The following table covers 8 point defects in crystals that contain calcium. Their substitution energy and distance to the site's neighbours are not measured values but results of SevenNet-0 calculations that I carried out with SevenNet.

| crystal | crystal structure | defect | substitution energy (eV) | mean distance to neighbours (Å) |
|---|---|---|---|---|
| CaSi2 | R-3m | Na-doped, cell of 24 atoms | 1.11 | 3.096 |
| Ca3SnO | Pm-3m | H-doped, cell of 35 atoms | 5.10 | 2.542 |
| CaMgNi4 | F-43m | Au-doped, cell of 24 atoms | -0.47 | 2.592 |
| Ca3PbO | Pm-3m | F-doped, cell of 35 atoms | 0.30 | 2.595 |
| CaMg3H8 | Immm | Ga-doped, cell of 24 atoms | 1.47 | 1.834 |
| Sr2Ca2SiGe | Pmn2_1 | Sc-doped, cell of 24 atoms | -0.08 | 2.862 |
| CaCdC2O6 | R-3 | Si-doped, cell of 40 atoms | -2.03 | 1.578 |
| CaCuF4 | I4/mcm | S-doped, cell of 24 atoms | 4.07 | 2.087 |

Across this set, the substitution energy gives no reliable indication of the distance to the site's neighbours. The energies listed are those of neutral defects, where atoms are exchanged with the pure elements.